Table 1 gives calculated values of formation energy and mean nearest-neighbour distance for 14 crystals of space group R-3m that contain tungsten. The calculations used r2SCAN and were run in VASP 6.6.1. The mean atomic mass is not a calculated result. It follows directly from the chemical formula.

\begin{tabular}{lrrr}
\hline
crystal & mean atomic mass (u) & formation energy (eV/atom) & mean nearest-neighbour distance (Å) \\
\hline
Ta2WB6 & 67.8 & -0.4515 & 1.9573 \\
WMoN2 & 77.0 & 0.0368 & 2.1696 \\
WMoC2 & 76.0 & 0.1795 & 2.1786 \\
Ta4WC5 & 96.8 & -0.5260 & 2.2181 \\
AlW2C & 101.7 & 0.0460 & 2.3112 \\
Al2FeCo4W & 66.2 & -0.3260 & 2.4677 \\
Hf4WSi5 & 103.8 & -0.3693 & 2.6196 \\
CuW & 123.7 & 0.4683 & 2.6871 \\
WMo & 139.9 & 0.4334 & 2.7148 \\
W3Mo & 161.9 & -0.0037 & 2.7313 \\
WMo3 & 117.9 & -0.0009 & 2.7352 \\
Nb2W3Mo3 & 128.1 & -0.0655 & 2.7628 \\
TaW3 & 183.1 & -0.0747 & 2.7685 \\
TiW & 115.9 & 0.2850 & 2.8483 \\
\hline
\end{tabular}

In most cases, a larger mean nearest-neighbour distance goes with a higher mean atomic mass. TiW runs against this tendency when compared with WMo. Its mean nearest-neighbour distance is larger, with 2.8483 Å as opposed to 2.7148 Å. Its mean atomic mass, however, is lower, with 115.9 u as opposed to 139.9 u. A similar mean nearest-neighbour distance does not imply a similar mean atomic mass. WMo3 and TaW3 have mean nearest-neighbour distances of 2.7352 Å and 2.7685 Å but mean atomic masses of 117.9 u and 183.1 u. Across the table, the mean nearest-neighbour distance is largest for TiW and smallest for Ta2WB6. The two values are 2.8483 Å and 1.9573 Å.